Minimum direct gap, mean nearest-neighbour distance and ionisation energy of films that contain magnesium from calculation

Below are 9 films that contain magnesium. For each one, GPAW calculations at the PBEsol level give the minimum direct gap, mean nearest-neighbour distance and ionisation energy shown.

```
crystal,crystal structure,film,minimum direct gap (eV),mean nearest-neighbour distance (Å),ionisation energy (eV)
Mg2Ge(111),antifluorite,11.0 Å,0.8,2.7197,3.328
KMgBi(100),–,"7 Å, K at the surface",0.4,3.1141,3.652
Mg2Si(110),antifluorite,11.2 Å,0.4,2.7037,3.986
Mg3Zn5Sn2O10(11-20),–,"8 Å, Sn at the surface",2.0,2.0258,5.341
MgZnS2(001),–,"10 Å, Zn at the surface",1.6,2.4508,5.723
La2MgTiO6(010),P2_1/c,11.1 Å,3.0,2.0270,5.804
MgZnHgS3(11-20),P3m1,4.0 Å,2.8,2.2856,6.350
MgGeO3(100),Pnma,7.7 Å,2.1,1.8764,6.527
MgF2(001),rutile,4.6 Å,5.7,1.8986,7.529
```

In general, a higher ionisation energy goes with a larger minimum direct gap in this table. Compare MgGeO3(100) and La2MgTiO6(010): the ionisation energy is 6.527 eV for MgGeO3(100) and 5.804 eV for La2MgTiO6(010), while the minimum direct gap is 2.1 eV and 3.0 eV. So MgGeO3(100) has the higher ionisation energy but a smaller minimum direct gap.